**Films with (110) faces: mean nearest-neighbour distance and surface energy**

Listed below are the mean nearest-neighbour distance and surface energy of 18 films with (110) faces. All values were obtained from calculations with MACE-MPA-0+D3(BJ) in MACE.

```
crystal,crystal structure,film,mean nearest-neighbour distance (Å),surface energy (J/m²)
SrTe(110),rock salt,11.9 Å,3.266,0.800
YPtBi(110),half-Heusler,7.2 Å,2.842,1.378
CdTe(110),zinc blende,11.7 Å,2.800,0.333
ScAuSn(110),half-Heusler,6.9 Å,2.775,1.460
AlSb(110),zinc blende,19.5 Å,2.647,0.742
MgSe(110),rock salt,9.7 Å,2.641,0.945
ZnTe(110),zinc blende,17.5 Å,2.626,0.408
Cd3Se2S(110),Cmc2_1,12.7 Å,2.572,0.427
TaAs(110),I4_1md,6.1 Å,2.544,2.360
InP(110),zinc blende,6.3 Å,2.527,0.778
NbFeSb(110),half-Heusler,4.2 Å,2.470,2.284
GaAs(110),zinc blende,6.0 Å,2.440,0.832
ZnSe(110),zinc blende,12.0 Å,2.428,0.557
HfC(110),zinc blende,10.7 Å,2.114,2.275
SrLi4N2(110),I4_1/amd,6.7 Å,1.980,1.740
TiO2(110),P4_2/mnm,6.4 Å,1.859,0.620
AlN(110),zinc blende,7.7 Å,1.852,2.645
Cd2As2O7(110),C2/m,16.4 Å,1.812,0.555
```

The surface energy ranges from 0.333 J/m² for CdTe(110) to 2.645 J/m² for AlN(110). No consistent connection is found between the surface energy and the mean nearest-neighbour distance of the crystals listed.